**Calculated mean nearest-neighbour distance and density of crystals of space group P3m1**

What follows is a table of 7 crystals of space group P3m1 with their mean nearest-neighbour distance and density, each value calculated with r2SCAN in VASP 6.6.1.

| crystal | mean nearest-neighbour distance (Å) | density (g/cm³) |
|---|---|---|
| TiTa2Nb3N6 | 2.210 | 10.0 |
| ZnAg2SiH8 | 1.601 | 3.1 |
| CdS | 2.547 | 4.7 |
| BAsPN | 1.806 | 3.8 |
| Al3In3Sb4As2 | 2.620 | 4.9 |
| Al5BP2N4 | 1.890 | 3.0 |
| Si3GeSn2 | 2.478 | 4.4 |

The density ranges from 3.0 g/cm³ for Al5BP2N4 up to 10.0 g/cm³ for TiTa2Nb3N6. The mean nearest-neighbour distance and the density broadly go together here, so that a larger mean nearest-neighbour distance usually comes with a higher density. CdS and TiTa2Nb3N6 go against the trend. With a mean nearest-neighbour distance of 2.547 Å, CdS lies above TiTa2Nb3N6 at 2.210 Å, while its density is lower, at 4.7 g/cm³ against 10.0 g/cm³.